Here are the minimum direct gaps I calculated for 15 crystals that contain sulfur, using PBE as implemented in GPAW. I should add that the structures used here had already been relaxed with PBEsol. Unlike the other columns, the mean atomic mass was not calculated but simply taken from the formula.

```
crystal	mean atomic mass (u)	minimum direct gap (eV)
Pb2SeS (P4/nmm)	131.4	0.2
PbS (rock salt)	119.6	0.4
Pb8Te7S (Pmmm)	161.4	0.4
ZnCu2GeS4 (I-42m)	49.2	0.5
KCu3S2 (C2/m)	49.0	0.6
Hf3TiS8 (I-42m)	70.0	0.6
RuS2 (Pa-3)	55.1	0.8
ZrHfS4 (P-4m2)	66.3	0.9
K2S3 (Pnma)	34.9	1.2
Zn5Cd3S8 (P3m1)	57.5	1.3
Zn4Se3S (Cm)	66.3	1.5
Sc2GaInS6 (Cm)	46.7	1.7
Na3PS4 (I-43m)	28.5	2.2
MgS (P6_3mc)	28.2	3.5
SnSO4 (Pnma)	35.8	4.0
```

- The largest minimum direct gap belongs to SnSO4 and the smallest minimum direct gap belongs to Pb2SeS, with values of 4.0 eV and 0.2 eV.
- The minimum direct gap tends to move opposite to the mean atomic mass, in the sense that crystals whose mean atomic mass is higher mostly have a smaller minimum direct gap.
- Not every pair fits, though. Zn4Se3S has a mean atomic mass of 66.3 u and KCu3S2 one of 49.0 u, so Zn4Se3S is the one with the higher mean atomic mass, and still its minimum direct gap of 1.5 eV is larger than the 0.6 eV of KCu3S2.
- The mean minimum direct gap is 0.3 eV for the 3 crystals that contain lead and 1.6 eV for all the others.